Using FLEUR with WC, we calculated the band gaps for 9 crystals of space group R3c. The table shows what came out. All structures used here had first been relaxed with PBEsol. Note for the mean atomic mass: it comes from the formula alone, not from the calculations.

| crystal | mean atomic mass (u) | band gap (eV) |
|---|---|---|
| Au3AsS3 | 108.86 | 1.2 |
| BiFeO3 | 62.56 | 0.0 |
| GaInS3 | 56.14 | 0.3 |
| GaInO3 | 46.51 | 1.7 |
| VInO3 | 42.75 | 0.0 |
| AlInO3 | 37.96 | 2.4 |
| ZnGeO3 | 37.20 | 1.6 |
| SrTiO3 | 36.70 | 2.1 |
| MnFeO3 | 31.76 | 0.0 |

We see no clear link between the band gap and the mean atomic mass among these crystals. It is well known that WC usually underestimates band gaps compared with measurement.